Calculated effective electron masses for 7 crystals that contain silicon are given in the table. The calculations used LAK as implemented in VASP. The crystal structures had been relaxed with LDA before these calculations. The mean atomic mass follows from the formula alone and was not calculated.

```
crystal,mean atomic mass (u),electron mass (mₑ)
Si5GeN8 (Pm),23.22,0.45
Si4SnC5 (R3m),29.11,0.41
HfSi2Ge3N8 (C2),40.33,0.40
SiGeSn6O16 (Pmmm),44.54,0.25
LuTaSi2O8 (I-4m2),45.01,2.00
HfSiGePbO8 (P-1),51.20,0.40
SiSe2 (Fdd2),62.01,2.15
```

At the upper end of the effective electron mass values is SiSe2 with 2.15 mₑ. At the lower end is SiGeSn6O16 with 0.25 mₑ. Within this table, knowing the mean atomic mass of a crystal tells one little about its effective electron mass. With mean atomic masses of 44.54 u and 45.01 u, SiGeSn6O16 and LuTaSi2O8 hardly differ in this respect, whereas their effective electron masses of 0.25 mₑ and 2.00 mₑ do.